The table lists 8 crystals of space group P3 that contain nitrogen with their shear modulus and lattice parameter a. All values were calculated with PET-OMat-S in UPET.

```json
[
  {"crystal": "TaNbVN3", "shear modulus (GPa)": 155, "a (Å)": 5.1469},
  {"crystal": "TiWCN", "shear modulus (GPa)": 136, "a (Å)": 5.1532},
  {"crystal": "Ta3W2MoN6", "shear modulus (GPa)": 135, "a (Å)": 5.1929},
  {"crystal": "Ta3WMo2N6", "shear modulus (GPa)": 131, "a (Å)": 5.1878},
  {"crystal": "Sc3Al3Ga3In2BN12", "shear modulus (GPa)": 75, "a (Å)": 5.6667},
  {"crystal": "Al5GaAsPN4", "shear modulus (GPa)": 72, "a (Å)": 5.9254},
  {"crystal": "Sc3Al3Ga2In3BN12", "shear modulus (GPa)": 70, "a (Å)": 5.7234},
  {"crystal": "Sc3Al3GaIn4BN12", "shear modulus (GPa)": 68, "a (Å)": 5.7781}
]
```

Compare the lattice parameter a with the shear modulus. In most cases the crystal whose lattice parameter a is larger has the lower shear modulus. Ta3W2MoN6 and Ta3WMo2N6 break the pattern. With 5.1929 Å against 5.1878 Å, Ta3W2MoN6 has the larger lattice parameter a. Its shear modulus of 135 GPa is higher than the 131 GPa of Ta3WMo2N6.